Results for sulfur vacancies in crystals that contain sulfur, maximum gap near the Fermi level and maximum shift of a host atom

The table lists 17 sulfur vacancies in crystals that contain sulfur. For each, the maximum gap near the Fermi level and maximum shift of a host atom come from PBEsol calculations run in GPAW 26.7.0.

```
crystal    crystal structure                                                      defect  max. gap near the Fermi level (eV)  max. shift of a host atom (Å)
CaS                rock salt                                 S vacancy, cell of 31 atoms                                2.11                          0.006
Mg4TeSeS2               Cmmm                                 S vacancy, cell of 31 atoms                                0.59                          0.152
ZnS                   P6_3mc                   S vacancy (site 1 of 3), cell of 35 atoms                                2.02                          0.535
Zr2HfS6                P-3m1    S vacancy (next to 1 Hf, 3 S and 3 Zr), cell of 35 atoms                                0.30                          0.664
MnS                     R-3m                                 S vacancy, cell of 27 atoms                                0.36                          0.757
Mn2SeS                  R-3m                                 S vacancy, cell of 27 atoms                                0.34                          0.184
Ga4Se3S                    –                          S vacancy, sheet, cell of 31 atoms                                1.06                          0.477
Mo3Te2S4                   –            S vacancy (site 1 of 4), sheet, cell of 26 atoms                                0.87                          0.086
In2CS                    R3m                                 S vacancy, cell of 27 atoms                                0.30                          0.293
Hf2SnS6                    –  S vacancy (next to 1 Hf and 2 Sn), sheet, cell of 26 atoms                                0.54                          0.501
Zn2SeS                 P-4m2                                 S vacancy, cell of 31 atoms                                1.93                          0.589
Zn6TeSeS4               P3m1                   S vacancy (site 1 of 4), cell of 35 atoms                                0.33                          0.548
Na3AuS2                 R-3c                                 S vacancy, cell of 23 atoms                                2.19                          2.005
K3Na3B2S6                P-1                   S vacancy (site 2 of 3), cell of 27 atoms                                1.26                          0.346
MgZn2S3                 P3m1                  S vacancy (next to 4 Zn), cell of 23 atoms                                1.53                          0.619
As2S3                      –            S vacancy (site 1 of 2), sheet, cell of 29 atoms                                1.09                          0.231
GaInSeS                    –                          S vacancy, sheet, cell of 35 atoms                                1.11                          0.295
```

Sorting by maximum shift of a host atom does not sort the maximum gap near the Fermi level in any recognizable way. The maximum shift of a host atom of the S vacancy in In2CS is 0.293 Å, that of the S vacancy in GaInSeS 0.295 Å, almost equal. Their maximum gaps near the Fermi level differ clearly, 0.30 eV against 1.11 eV.